**Crystals of space group P-43m, computed entropy at 298 K and Debye temperature**

Calculations with LDA in VASP were carried out for 6 crystals of space group P-43m. The table gives the resulting entropy at 298 K and Debye temperature.

\begin{tabular}{lrr}
\hline
crystal & entropy at 298 K (J/(K·mol of atoms)) & elastic Debye temperature (K) \\
\hline
B4AsN3 & 7.24 & 1249.3 \\
B4As3N & 13.10 & 794.1 \\
ZnBe3Se4 & 24.77 & 398.7 \\
Zn3BeSe4 & 31.82 & 309.7 \\
Na5Li3Te4 & 37.06 & 210.7 \\
Cd3HgSe4 & 43.85 & 173.4 \\
\hline
\end{tabular}

- The entropy at 298 K ranges from 7.24 J/(K·mol of atoms) for B4AsN3 to 43.85 J/(K·mol of atoms) for Cd3HgSe4.
- Ordered by entropy at 298 K, the crystals appear in exactly the reverse sequence of their order by Debye temperature, without exception.
- The mean entropy at 298 K is 33.48 J/(K·mol of atoms) among the 3 crystals that contain selenium and 19.13 J/(K·mol of atoms) among those that do not.